Density and shear modulus of crystals of space group P-43m

This table covers 9 crystals of space group P-43m. Listed are density and shear modulus, calculated at the LDA level with CP2K 2026.2.

```
crystal   density (g/cm³)  shear modulus (GPa)
Cd3HgTe4             6.47                15.10
Ga3InSb4             5.75                29.41
Cd3HgS4              5.65                17.75
In4SbP3              5.19                28.69
GaIn3P4              4.75                37.97
GaB3P4               3.54               117.83
Sc3AlN4              3.51                51.01
Al4PN3               3.06                90.16
Si7Ge                2.82                64.93
```

Density generally runs against shear modulus: crystals whose shear modulus is higher mostly have a lower density. The tendency does not hold for GaB3P4 and Si7Ge. With shear modulus values of 117.83 GPa and 64.93 GPa, the density of GaB3P4 is higher: 3.54 g/cm³ against 2.82 g/cm³. GaB3P4 has the highest shear modulus, 117.83 GPa, and Cd3HgTe4 the lowest, 15.10 GPa. Averaged over the 4 crystals that contain phosphorus, shear modulus is 68.66 GPa. Over the other crystals it is 35.64 GPa.